**Calculated maximum shift of a host atom and density of states near the Fermi level of point defects in crystals that contain gallium**

For 11 point defects in crystals that contain gallium, the maximum shift of a host atom and density of states near the Fermi level given below were calculated with PBEsol using GPAW.

```
crystal     crystal structure                                                       defect  max. shift of a host atom (Å)  DOS within 0.4 eV of the Fermi level (states/eV per atom)
YGa3               Cu3Au type                             Y interstitial, cell of 33 atoms                          0.662                                                       0.40
LiGa                    Fd-3m                                 Ga vacancy, cell of 31 atoms                          0.536                                                       0.16
CaGaGe               P6_3/mmc                          Ge-on-Ga antisite, cell of 36 atoms                          0.378                                                       0.23
Li2GaRh                 F-43m         Li vacancy (next to 4 Ga and 4 Li), cell of 31 atoms                          0.179                                                       0.33
Al3Ga2                   Immm                             H interstitial, cell of 36 atoms                          0.166                                                       0.38
Al7Ga                    Cmmm                                 Ga vacancy, cell of 31 atoms                          0.141                                                       0.41
GaTe                rock salt                          Te-on-Ga antisite, cell of 32 atoms                          0.129                                                       0.38
TiGa3                  I4/mmm            Ti-on-Ga antisite (site 2 of 2), cell of 36 atoms                          0.094                                                       0.40
Li3Ga2                   R-3m  Ga-on-Li antisite (next to 8 Ga and 6 Li), cell of 35 atoms                          0.077                                                       0.21
Li2Ga2SiGe              P-4m2                          Ga-on-Si antisite, cell of 24 atoms                          0.029                                                       0.11
Al5Ga                    C2/m                          Al-on-Ga antisite, cell of 36 atoms                          0.024                                                       0.40
```

The Al-on-Ga antisite in Al5Ga has the smallest maximum shift of a host atom (0.024 Å), and the Y interstitial in YGa3 the largest (0.662 Å). Here density of states near the Fermi level gives no clear indication of maximum shift of a host atom.